The densities of states near the Fermi level of 14 crystals of space group C2/m that contain carbon were determined by r2SCAN calculations in GPAW and are presented below. The mean atomic mass is not a computed quantity but follows directly from the chemical formula.

\begin{tabular}{lrr}
\hline
crystal & mean atomic mass (u) & DOS within 0.2 eV of the Fermi level (states/eV per atom) \\
\hline
Ta3W2C5 & 97.1 & 0.341 \\
Hf2NbWC4 & 85.2 & 0.310 \\
Ta2CN & 97.0 & 0.290 \\
Hf2CN & 95.7 & 0.212 \\
HfV3C4 & 47.4 & 0.489 \\
Hf4CN3 & 96.0 & 0.254 \\
Ti5C2N3 & 30.5 & 0.334 \\
Ta2Nb4C3 & 85.5 & 0.241 \\
HfTi3C4 & 46.3 & 0.127 \\
HfTa3C4 & 96.2 & 0.275 \\
ZrHf2WC4 & 85.0 & 0.282 \\
Hf2TiMoC4 & 68.6 & 0.336 \\
HfTi2MoC4 & 52.3 & 0.321 \\
WCS & 76.0 & 0.386 \\
\hline
\end{tabular}

Among the crystals considered, HfV3C4 has the highest density of states near the Fermi level (0.489 states/eV per atom), while HfTi3C4 has the lowest (0.127 states/eV per atom). For the crystals listed, the density of states near the Fermi level shows no evident dependence on the mean atomic mass.